# Point defects in crystals that contain zinc: maximum atomic spin moment and maximum gap near the Fermi level

Here we report the maximum atomic spin moment and maximum gap near the Fermi level for 9 point defects in crystals that contain zinc, all calculated with PBE using SIESTA 5.4.2.

```
crystal     crystal structure                                      defect  max. spin moment of an atom (μB)  max. gap near the Fermi level (eV)
MgZn3O4                  Pmm2                   N-doped, cell of 32 atoms                              0.61                                0.82
ZnIn2O4                spinel                Zn vacancy, cell of 27 atoms                              0.46                                1.19
Na2MnZnSb2              P-4m2                Zn vacancy, cell of 23 atoms                              3.82                                0.37
Zn2SeS                    R3m            H interstitial, cell of 29 atoms                              0.31                                1.23
MnZn4Se5                  R3m                                    6.67% Br                              4.30                                0.23
HfZn2SnO6                  R3  Zn vacancy (site 2 of 2), cell of 39 atoms                              0.23                                2.62
MgZnSi2O6                  R3                                    12.5% Ga                              0.08                                4.11
MnZn5Se6                 Pmm2                  Te-doped, cell of 24 atoms                              4.62                                0.53
HfZnCu2S4                 I-4                  Co-doped, cell of 32 atoms                              1.77                                0.38
```

In most cases, a crystal whose maximum gap near the Fermi level is larger has a smaller maximum atomic spin moment. The tendency does not hold for Te-doped MnZn5Se6 and the Zn vacancy in Na2MnZnSb2. Although Te-doped MnZn5Se6 has a larger maximum gap near the Fermi level (0.53 eV, against 0.37 eV for the Zn vacancy in Na2MnZnSb2), its maximum atomic spin moment of 4.62 μB is larger than the 3.82 μB of the Zn vacancy in Na2MnZnSb2. Averaged over the 3 crystals that contain manganese, the maximum atomic spin moment comes to 4.25 μB. The other crystals give a mean of 0.58 μB. The table's largest maximum atomic spin moment belongs to Te-doped MnZn5Se6 (4.62 μB), its smallest to MgZnSi2O6 with 12.5% Ga (0.08 μB).